Listed here are 13 crystals that contain scandium together with their effective hole mass and band gap, which were obtained from r2SCAN calculations in the unnamed code. As for the mean atomic mass, it is fixed by the formula and does not depend on the calculations.

| crystal | hole mass (mₑ) | band gap (eV) | mean atomic mass (u) |
|---|---|---|---|
| YScAl2O6 (R32) | 1.0 | 4.6 | 28.4 |
| Sc4InN5 (R-3m) | 0.4 | 0.8 | 36.5 |
| YSc2GaN4 (I4/mmm) | 0.4 | 0.9 | 38.1 |
| KScZr2O6 (Amm2) | 1.8 | 3.9 | 36.2 |
| Sc2AsPO8 (I-4m2) | 3.0 | 5.0 | 27.0 |
| YScO3 (Pmn2_1) | 2.3 | 2.7 | 36.4 |
| ScAlO3 (cubic perovskite) | 0.7 | 1.8 | 24.0 |
| Sc6AlGa3N10 (Amm2) | 0.3 | 0.8 | 32.3 |
| Sc2Al2Ga2InN7 (Imm2) | 0.5 | 1.8 | 35.4 |
| KScHf2O6 (P4/mmm) | 1.3 | 2.1 | 53.7 |
| Sc3Ga2InN6 (Cm) | 0.6 | 1.7 | 39.4 |
| Sc7AlN8 (Fmm2) | 0.4 | 1.0 | 28.4 |
| Sc3Ga2N5 (I4/mmm) | 0.3 | 0.8 | 34.4 |

In most cases, a larger band gap goes together with a larger effective hole mass. This does not hold for YScAl2O6 compared with YScO3. With a larger band gap, 4.6 eV versus 2.7 eV, YScAl2O6 nonetheless has a smaller effective hole mass, 1.0 mₑ versus 2.3 mₑ. On average, crystals that contain oxygen (6 of them) show a band gap of 3.4 eV, and the others one of 1.1 eV.